## Exercise: maximum atomic spin moment and gap between filled and empty levels across point defects in crystals that contain oxygen

In this exercise we work with 12 point defects in crystals that contain oxygen, whose maximum atomic spin moment and gap between filled and empty levels were computed at the r2SCAN+D3(BJ)-ATM level in the unnamed plane-wave code. Before these calculations, all structures were relaxed with a different method, r2SCAN.

| crystal | crystal structure | defect | max. spin moment of an atom (μB) | gap between filled and empty levels (eV) |
|---|---|---|---|---|
| Sr2ZrTiO6 | I4/m | Sr vacancy, cell of 39 atoms | 0.11 | 0.00 |
| ScGaO3 | Cm | Cd-doped, cell of 30 atoms | 0.23 | 0.00 |
| Sr2Ti3O8 | C2/m | Sc-doped, cell of 26 atoms | 0.20 | 0.00 |
| Tl2O | – | O vacancy, sheet, cell of 35 atoms | 0.00 | 0.06 |
| MgTiO3 | – | Mg-on-Ti antisite, sheet, cell of 30 atoms | 0.30 | 0.06 |
| HfO2 | Pca2_1 | Hf vacancy, cell of 23 atoms | 0.86 | 0.14 |
| Na2CO3 | C2/m | 25% B | 0.24 | 0.16 |
| HfVO4 | P2_1 | Li interstitial, cell of 25 atoms | 1.15 | 0.17 |
| Sr2ZnMoO6 | I4/m | O vacancy (6-fold site), cell of 29 atoms | 0.47 | 0.20 |
| YAlO3 | R32 | Y vacancy, cell of 39 atoms | 0.47 | 0.58 |
| SrBiClO2 | Cmcm | 25% Se | 0.43 | 0.61 |
| ZrHf3O8 | Pmm2 | Hf vacancy (site 1 of 2), cell of 23 atoms | 0.75 | 0.76 |

Gap between filled and empty levels and maximum atomic spin moment tend to move together here, a larger gap between filled and empty levels mostly coming with a larger maximum atomic spin moment. SrBiClO2 with 25% Se runs against this trend. Its gap between filled and empty levels is larger than that of the Hf vacancy in HfO2 (0.61 eV against 0.14 eV), yet its maximum atomic spin moment is smaller (0.43 μB against 0.86 μB). The O vacancy in Tl2O and Cd-doped ScGaO3 do not follow the tendency either. Here the O vacancy in Tl2O has the larger gap between filled and empty levels, at 0.06 eV against 0.00 eV for Cd-doped ScGaO3, while its maximum atomic spin moment is smaller, with 0.00 μB against 0.23 μB. If only the 3 crystals that contain titanium are taken, the mean gap between filled and empty levels is 0.02 eV. Without them it is 0.30 eV.